### Band gap and effective electron mass computed for crystals that contain yttrium

Calculated quantities: band gap and effective electron mass. Set: 6 crystals that contain yttrium. Method: vdW-DF. Program: SIESTA 5.4.2. The crystal structures were relaxed beforehand with PBE.

```
crystal    structure  band gap (eV)  electron mass (mₑ)
La2YScO6        P3m1            3.5                 1.4
YScBi2O6        P3m1            2.1                 0.5
YAl3O6          C2/m            4.7                 0.4
YSc2InN4       I-4m2            0.9                 0.3
YSc2AlN4      I4/mmm            0.5                 0.3
Y4MgZnSe8      F-43m            0.9                 0.2
```

Of all entries, La2YScO6 has the largest effective electron mass, 1.4 mₑ, and Y4MgZnSe8 the smallest, 0.2 mₑ. In general, where the band gap is larger, the effective electron mass is larger too. Compare Y4MgZnSe8 (band gap 0.9 eV, effective electron mass 0.2 mₑ) with YSc2AlN4 (band gap 0.5 eV, effective electron mass 0.3 mₑ). Here the crystal with the larger band gap has the smaller effective electron mass. Mean effective electron mass: 0.8 mₑ for the 3 crystals that contain oxygen, 0.3 mₑ for the remaining crystals. Whether each of these crystals can actually be made is not determined by such calculations. Some are known only on paper.